The 13 point defects in crystals that contain aluminium in the table below were calculated with PBEsol in VASP 6.6.1, and for each we give the maximum shift of a host atom and defect formation energy.

```json
[
  {"crystal": "ScAl3O6", "crystal structure": "P-3m1", "defect": "Al-on-Sc antisite, cell of 40 atoms", "max. shift of a host atom (Å)": 0.135, "defect formation energy (eV)": 1.4},
  {"crystal": "Al3Pt2", "crystal structure": "P-3m1", "defect": "Pt interstitial, cell of 31 atoms", "max. shift of a host atom (Å)": 0.157, "defect formation energy (eV)": 2.1},
  {"crystal": "Al3In3Sb5As", "crystal structure": "Pm", "defect": "In-on-Sb antisite (site 2 of 5), cell of 24 atoms", "max. shift of a host atom (Å)": 0.118, "defect formation energy (eV)": 1.2},
  {"crystal": "AlGa3P4", "crystal structure": "Pmm2", "defect": "Al-on-P antisite (next to 4 Ga), cell of 32 atoms", "max. shift of a host atom (Å)": 0.116, "defect formation energy (eV)": 3.3},
  {"crystal": "Al3CuPt", "crystal structure": "P3m1", "defect": "Cu-on-Al antisite (next to 6 Al, 3 Cu and 2 Pt), cell of 30 atoms", "max. shift of a host atom (Å)": 0.123, "defect formation energy (eV)": 0.5},
  {"crystal": "Ti2AlCu", "crystal structure": "Cmmm", "defect": "Ti-on-Al antisite, cell of 32 atoms", "max. shift of a host atom (Å)": 0.035, "defect formation energy (eV)": 1.1},
  {"crystal": "BaAl9FeNi", "crystal structure": "P-6m2", "defect": "Al interstitial, cell of 25 atoms", "max. shift of a host atom (Å)": 2.381, "defect formation energy (eV)": 2.2},
  {"crystal": "Al2GaInN4", "crystal structure": "Cm", "defect": "N-on-Ga antisite, cell of 32 atoms", "max. shift of a host atom (Å)": 0.302, "defect formation energy (eV)": 6.4},
  {"crystal": "Al", "crystal structure": "P6_3/mmc", "defect": "Al interstitial, cell of 49 atoms", "max. shift of a host atom (Å)": 1.168, "defect formation energy (eV)": 2.9},
  {"crystal": "ZnAl2O4", "crystal structure": "spinel", "defect": "Zn-on-Al antisite, cell of 28 atoms", "max. shift of a host atom (Å)": 0.124, "defect formation energy (eV)": 6.0},
  {"crystal": "AlIn4Sb3As2", "crystal structure": "R3m", "defect": "Al interstitial, cell of 31 atoms", "max. shift of a host atom (Å)": 1.375, "defect formation energy (eV)": 1.6},
  {"crystal": "AlRu", "crystal structure": "R-3m", "defect": "Al vacancy, −1.5% biaxial strain in the (111) plane, cell of 31 atoms", "max. shift of a host atom (Å)": 0.108, "defect formation energy (eV)": 3.1},
  {"crystal": "Al2AsP", "crystal structure": "R3m", "defect": "P interstitial, −1% biaxial strain in the (0001) plane, cell of 29 atoms", "max. shift of a host atom (Å)": 1.102, "defect formation energy (eV)": 3.0}
]
```

At the top end of the maximum shift of a host atom values sits the Al interstitial in BaAl9FeNi with 2.381 Å. At the bottom end is the Ti-on-Al antisite in Ti2AlCu with 0.035 Å. In this table, the defect formation energy shows no clear dependence on the maximum shift of a host atom. For the Cu-on-Al antisite in Al3CuPt and the Zn-on-Al antisite in ZnAl2O4 the maximum shift of a host atom is nearly the same, 0.123 Å and 0.124 Å, whereas the defect formation energy differs clearly: 0.5 eV for the Cu-on-Al antisite in Al3CuPt and 6.0 eV for the Zn-on-Al antisite in ZnAl2O4.